### Maximum atomic spin moment and Fermi velocity of crystals of space group R-3m

This memo reports maximum atomic spin moment and Fermi velocity for 9 crystals of space group R-3m. All values come from LDA calculations in VASP. Before these runs, PBEsol relaxes each crystal structure.

| crystal | max. spin moment of an atom (μB) | mean Fermi velocity (×10⁵ m/s) |
|---|---|---|
| ZrCoN2 | 0.514 | 2.96 |
| CoCu | 1.384 | 3.05 |
| CoNi3 | 1.575 | 2.81 |
| TaCrN2 | 1.700 | 5.36 |
| FeCo | 1.749 | 2.44 |
| ZnCoO2 | 2.514 | 1.42 |
| FePd | 2.779 | 3.88 |
| ZnCrTe2 | 3.108 | 4.42 |
| MgFeO2 | 3.510 | 2.47 |

TaCrN2 has the highest Fermi velocity in the table, at 5.36 ×10⁵ m/s, and ZnCoO2 the lowest, at 1.42 ×10⁵ m/s. We see no clear trend linking the Fermi velocity to the maximum atomic spin moment in these data.

With a Fermi velocity of 2.44 ×10⁵ m/s for FeCo and 2.47 ×10⁵ m/s for MgFeO2, the two match closely, yet their maximum atomic spin moments differ clearly: 1.749 μB against 3.510 μB. The 5 crystals that contain cobalt have a mean Fermi velocity of 2.54 ×10⁵ m/s, the others 4.03 ×10⁵ m/s.